Films with (010) faces that contain silicon: mean nearest-neighbour distance and work function

Here are 9 films with (010) faces that contain silicon with their mean nearest-neighbour distance and work function. Every value comes from a PBE calculation in Quantum ESPRESSO.

```
crystal         crystal structure    film  mean nearest-neighbour distance (Å)  work function (eV)
NiSi(010)                    Pmmn   4.9 Å                               2.3188                 4.6
CoCuSiGe(010)              Pmn2_1  16.9 Å                               2.3381                 4.7
Pt2SiGe(010)               Pmc2_1   6.1 Å                               2.3860                 4.7
PtSi(010)                    Pnma   5.4 Å                               2.3965                 4.8
HfTiSi4(010)                 Amm2   5.4 Å                               2.5184                 4.5
YVSi2(010)                 Pmc2_1  10.8 Å                               2.5344                 3.2
HfSi(010)                    Pnma   7.6 Å                               2.5452                 3.6
WMoSi2Ge2(010)               Cmmm   8.1 Å                               2.5597                 4.4
W3SiGe5(010)                 Fmm2  14.1 Å                               2.5995                 4.4
```

As the work function goes up, the mean nearest-neighbour distance mostly goes down. Compare PtSi(010) and NiSi(010). The work function of PtSi(010) is larger (4.8 eV against 4.6 eV), but its mean nearest-neighbour distance is larger (2.3965 Å against 2.3188 Å). W3SiGe5(010) has the largest mean nearest-neighbour distance in the table, 2.5995 Å, while NiSi(010) has the smallest, 2.3188 Å.